**Crystals of three elements: Poisson's ratio, formation energy and transverse speed of sound**

Listed below are 12 crystals of three elements together with their Poisson's ratio, formation energy and transverse speed of sound. All values were calculated with PET-OMat-S using UPET 0.3.1.

\begin{tabular}{lrrr}
\hline
crystal & Poisson's ratio & formation energy (eV/atom) & transverse speed of sound (km/s) \\
\hline
ZrCo2Si2 (I4/mmm) & 0.261 & -0.8014 & 3.9 \\
Co3Cu3Sn2 (Amm2) & 0.322 & 0.0773 & 2.4 \\
MgSiN2 (P3m1) & 0.255 & -0.8804 & 5.3 \\
Pd2SiGe (Pmc2\_1) & 0.346 & -0.4706 & 2.4 \\
TiSn3S8 (R-3m) & 0.224 & -0.5630 & 2.6 \\
HfTi4N5 (Immm) & 0.259 & -1.7761 & 4.6 \\
Y5Al3N8 (C2/m) & 0.215 & -1.3494 & 3.9 \\
CdPb5S6 (C2/m) & 0.323 & -0.5320 & 1.7 \\
Li2GeSe3 (Imm2) & 0.330 & -0.7822 & 1.7 \\
BeCuS2 (P-4m2) & 0.340 & -0.5824 & 2.9 \\
W2Mo4Si3 (C2) & 0.373 & 0.3513 & 2.2 \\
MnZn2Te3 (Imm2) & 0.328 & -0.3586 & 1.8 \\
\hline
\end{tabular}

Transverse speed of sound and formation energy tend to run in opposite directions: where the transverse speed of sound is higher, the formation energy is mostly lower. An exception is found for Co3Cu3Sn2 and Li2GeSe3: the transverse speed of sound of Co3Cu3Sn2 is higher (2.4 km/s against 1.7 km/s), yet its formation energy is higher (0.0773 eV/atom against -0.7822 eV/atom). Likewise, W2Mo4Si3 is found to have a higher transverse speed of sound than CdPb5S6 (2.2 km/s and 1.7 km/s, respectively), yet a formation energy that is higher (0.3513 eV/atom and -0.5320 eV/atom). For W2Mo4Si3, a formation energy of 0.3513 eV/atom is calculated, which is the highest in the table. The lowest formation energy is that of HfTi4N5, -1.7761 eV/atom.